This table covers 15 films that contain copper. For each one it gives the surface energy, mean nearest-neighbour distance, minimum direct gap and electron affinity. We calculated these with PBEsol, using VASP.

| crystal | crystal structure | film | surface energy (J/m²) | mean nearest-neighbour distance (Å) | minimum direct gap (eV) | electron affinity (eV) |
|---|---|---|---|---|---|---|
| CuSi2N3(110) | Cmc2_1 | 4.7 Å | 1.566 | 1.72 | 2.856 | 2.816 |
| AlCuSe2(110) | I-42d | 3.9 Å | 0.392 | 2.34 | 2.489 | 3.393 |
| YCuO2(11-20) | R-3m | 7.0 Å | 1.012 | 1.89 | 2.324 | 1.886 |
| La2YCu3O6(110) | C2/m | 3.6 Å | 0.758 | 1.88 | 1.937 | 2.230 |
| AlCuTe2(11-20) | R-3m | 7.9 Å | 0.427 | 2.47 | 1.754 | 3.556 |
| AlCuO2(100) | Pna2_1 | 7.8 Å | 0.999 | 1.77 | 1.642 | 3.982 |
| ScCuS2(11-20) | P3m1 | 7.4 Å | 0.702 | 2.28 | 1.392 | 3.639 |
| CuInS2(110) | I-42d | 9.7 Å | 0.496 | 2.29 | 0.665 | 4.471 |
| InCuSe2(110) | I-42d | 8.1 Å | 0.408 | 2.40 | 0.660 | 4.393 |
| Cu2O(111) | Pn-3m | 7.3 Å | 0.927 | 1.83 | 0.606 | 4.269 |
| SrCuO2(001) | Cmcm | 7.8 Å | 0.864 | 2.02 | 0.583 | 3.382 |
| KCuS2(100) | Cmcm | 10.8 Å | 0.204 | 2.41 | 0.510 | 4.284 |
| Ga2InCuO4(11-20) | P-6m2 | 4.5 Å | 1.201 | 1.89 | 0.459 | 4.219 |
| In2CuPS2(100) | I-4m2 | 8.0 Å | 0.555 | 2.38 | 0.379 | 4.508 |
| GaInCu2O4(11-20) | P-3m1 | 7.8 Å | 0.850 | 1.88 | 0.320 | 4.346 |

Crystals with a larger minimum direct gap mostly have a smaller electron affinity. This is a trend, not a strict rule. CuInS2(110) and Ga2InCuO4(11-20) go against this trend. The minimum direct gap of CuInS2(110) is larger (0.665 eV against 0.459 eV). But its electron affinity is larger (4.471 eV against 4.219 eV).

AlCuO2(100) and SrCuO2(001) do not follow the trend either. The electron affinity of AlCuO2(100) (3.982 eV) is larger than the electron affinity of SrCuO2(001) (3.382 eV). This is even though the minimum direct gap of AlCuO2(100) (1.642 eV) is larger than that of SrCuO2(001) (0.583 eV). Taking only the 5 crystals that contain indium, the mean electron affinity is 4.387 eV. Taking all the others, it is 3.344 eV. Of all the crystals, In2CuPS2(100) has the largest electron affinity (4.508 eV). YCuO2(11-20) has the smallest electron affinity (1.886 eV).